**Calculated minimum direct gaps for crystals of three elements**

Using VASP 6.6.1 with SCAN, I calculated the minimum direct gaps of 19 crystals of three elements, as listed below. All structures had been relaxed with PBEsol first, and the calculations here were done on those. The mean atomic mass was not a result of the calculations but followed from the formula.

| crystal | structure | minimum direct gap (eV) | mean atomic mass (u) |
|---|---|---|---|
| Zr3HfO8 | P-42m | 4.775 | 48.35 |
| Cs3TaO8 | I-42m | 4.030 | 58.97 |
| ZnSnO3 | R3c | 1.781 | 46.42 |
| CaMoO4 | I4_1/a | 3.726 | 33.34 |
| ScTaO4 | P2/c | 4.581 | 48.32 |
| PbTiO3 | cubic perovskite | 2.010 | 60.61 |
| KTcO4 | I4_1/a | 3.697 | 33.35 |
| RbGeCl3 | P2_1/m | 3.948 | 52.89 |
| HfSnO4 | Pmmn | 2.506 | 60.20 |
| ZrHfO4 | P2_1/m | 4.894 | 55.62 |
| Al3PN2 | Cmc2_1 | 3.018 | 23.32 |
| B3PN2 | I-4m2 | 1.907 | 15.24 |
| MgZn7Te8 | Pm | 1.696 | 93.92 |
| HfSnO4 | P-4m2 | 2.564 | 60.20 |
| HfCdO3 | R3c | 2.991 | 67.78 |
| Al3GaP4 | P-43m | 1.933 | 34.32 |
| KTaO3 | cubic perovskite | 3.179 | 53.61 |
| K4BeP2 | R-3m | 1.636 | 32.48 |
| ScBiO3 | cubic perovskite | 1.241 | 60.39 |

The minimum direct gap did not follow the mean atomic mass in any clear way here. The smallest minimum direct gap belonged to ScBiO3 (1.241 eV) and the largest minimum direct gap to ZrHfO4 (4.894 eV).